**Computed values of ionisation energy, electron affinity and minimum direct gap for sheets that contain sulfur**

Calculations with HSE06@PBE, run in GPAW, provide the ionisation energy, electron affinity and minimum direct gap of the 15 sheets that contain sulfur listed below. Before the calculations, the structures were relaxed with PBE+D3(BJ).

| crystal | form | ionisation energy (eV) | electron affinity (eV) | minimum direct gap (eV) |
|---|---|---|---|---|
| SiS2 | single layer | 7.20 | 2.81 | 4.6 |
| GaS | turned 180°, S over S | 6.57 | 3.57 | 3.3 |
| Ga3Se2S | single layer | 6.43 | 3.44 | 3.1 |
| Pd3P2S8 | 3 layers | 7.14 | 4.50 | 2.8 |
| ZrS2 | 4 layers | 6.83 | 4.96 | 2.7 |
| GeS2 | 4 layers | 6.34 | 4.13 | 2.4 |
| GaIn2Se2S | single layer | 6.49 | 4.16 | 2.4 |
| ZrHf3S8 | 2 layers | 6.88 | 4.84 | 2.1 |
| Hf3SeS5 | 2 layers | 6.54 | 4.80 | 1.9 |
| Ga2In2TeS3 | single layer | 5.85 | 3.96 | 1.9 |
| Bi2Te2S | single layer | 5.74 | 4.21 | 1.8 |
| Au2WS4 | 2 layers | 5.48 | 3.93 | 1.8 |
| Hf3Se5S | single layer | 6.02 | 4.64 | 1.6 |
| Hf4Se5S3 | single layer | 6.13 | 4.66 | 1.5 |
| Bi2S3 | parallel, S over Bi | 6.45 | 5.08 | 1.4 |

The extremes of the minimum direct gap in this set are SiS2, at 4.6 eV, and Bi2S3, at 1.4 eV, the former being the largest and the latter the smallest. As a rule, those crystals whose minimum direct gap is larger also have an ionisation energy that is higher.

Not every crystal fits. Ga3Se2S has a larger minimum direct gap than ZrHf3S8 (3.1 eV against 2.1 eV), but a lower ionisation energy (6.43 eV against 6.88 eV). Splitting the table into the 4 crystals that contain hafnium and the remainder gives mean minimum direct gaps of 1.8 eV and 2.6 eV, respectively.